The following table contains the band gap and effective hole mass of 8 crystals that contain oxygen. All values are calculated, using r2SCAN in VASP. The geometries were not relaxed in these calculations but taken from an earlier relaxation with PBEsol.

| crystal | band gap (eV) | hole mass (mₑ) |
|---|---|---|
| Hf2TiSnO8 (Immm) | 2.449 | 1.85 |
| Lu2TaNbO8 (P2) | 3.987 | 1.77 |
| TiGeO4 (Cmmm) | 1.729 | 1.66 |
| VAlO4 (I4_1/a) | 2.156 | 1.54 |
| CaTiO3 (cubic perovskite) | 2.338 | 1.15 |
| MgSc2O4 (R3m) | 3.389 | 1.04 |
| Sr3SO2 (P-3m1) | 2.645 | 0.80 |
| HfTiPb2O6 (Amm2) | 2.643 | 0.56 |

No clear relation between the effective hole mass and the band gap is apparent in this table.

Calculations of this kind do not establish whether all of these crystals can be made, and some of them exist only on paper.